Using FLEUR MaX-R8.1 with LDA, we obtained the maximum atomic spin moment and band gap of 8 single layers, listed in the table below. The crystal structures had been relaxed with PBE+D3(BJ) before these calculations.

```
crystal      max. spin moment of an atom (μB)  band gap (eV)
VInSe4                                    0.0           0.00
VS2                                       0.0           0.00
CoO2                                      0.7           0.00
LaCeTeI2                                  1.0           0.00
NiBr2                                     1.3           0.39
NiCl2                                     1.4           0.70
MnBi2Te2Se2                               4.2           0.18
MnBi2Te4                                  4.2           0.35
```

As the maximum atomic spin moment grows, the band gap tends to grow with it, though not in every case. MnBi2Te2Se2 and NiBr2 go against this tendency. MnBi2Te2Se2 has the larger maximum atomic spin moment (4.2 μB against 1.3 μB), yet its band gap, 0.18 eV, is smaller than that of NiBr2, 0.39 eV.